Calculations with r2SCAN+rVV10 in the unnamed plane-wave code provided the maximum gap near the Fermi level and distance to the site's neighbours of the 9 germanium-doped crystals collected in the following table.

| crystal | crystal structure | defect | max. gap near the Fermi level (eV) | mean distance to neighbours (Å) |
|---|---|---|---|---|
| ZnAg2SnS4 | I-42m | Ge-doped, cell of 32 atoms | 0.74 | 2.2460 |
| SrTiO3 | I4/mcm | Ge-doped, cell of 40 atoms | 2.37 | 1.9049 |
| GaN | zinc blende | Ge-doped, cell of 54 atoms | 2.05 | 1.8924 |
| InGaZnO4 | R3m | Ge-doped, cell of 28 atoms | 1.55 | 1.8682 |
| WTe2 | P6_3/mmc | Ge-doped, cell of 24 atoms | 0.52 | 2.4925 |
| GaS | P6_3/mmc | Ge-doped, cell of 32 atoms | 1.00 | 2.4227 |
| SiS2 | Ibam | Ge-doped, cell of 48 atoms | 2.83 | 2.2157 |
| AlGa7Se5S3 | P3m1 | Ge-doped, cell of 48 atoms | 0.64 | 2.4706 |
| GaCdSbS | R3m | Ge-doped, cell of 28 atoms | 0.47 | 2.5793 |

Crystals with a larger distance to the site's neighbours generally have a smaller maximum gap near the Fermi level, although the relation is not strict. A counterexample is provided by Ge-doped SiS2 and Ge-doped InGaZnO4. With a distance to the site's neighbours of 2.2157 Å, Ge-doped SiS2 exceeds the 1.8682 Å of Ge-doped InGaZnO4 in this respect, yet its maximum gap near the Fermi level is larger: 2.83 eV, as opposed to 1.55 eV for Ge-doped InGaZnO4.